# Calculated band gaps of crystals of space group C222 that contain oxygen

This table presents the band gaps of 13 crystals of space group C222 that contain oxygen. The values were computed with HSE06 using VASP 6.6.1. All calculations start from geometries that had been relaxed with PBE. The mean atomic mass is obtained from the formula, not from the computational results.

| crystal | band gap (eV) | mean atomic mass (u) |
|---|---|---|
| ZrHf3O8 | 5.869 | 63 |
| ZrHf2TiO8 | 4.492 | 52 |
| ZrHfGe2O8 | 4.462 | 45 |
| Zr2GeO6 | 6.090 | 39 |
| Sn2CO6 | 3.284 | 38 |
| ZrHfSi2O8 | 5.265 | 38 |
| HfSi2O6 | 6.604 | 37 |
| Si2SnO6 | 5.005 | 30 |
| Ge2CO6 | 5.184 | 28 |
| ZrSi2O6 | 6.680 | 27 |
| Ti2CO6 | 4.716 | 23 |
| TiC2O6 | 4.239 | 19 |
| Si2CO6 | 7.692 | 18 |

The extremes of the band gap in this set are Si2CO6, at 7.692 eV, and Sn2CO6, at 3.284 eV, the former being the largest and the latter the smallest. Knowing the band gap of a crystal in the table gives little indication of its mean atomic mass. The 5 crystals that contain silicon have a mean band gap of 6.249 eV, compared with 4.792 eV for the others.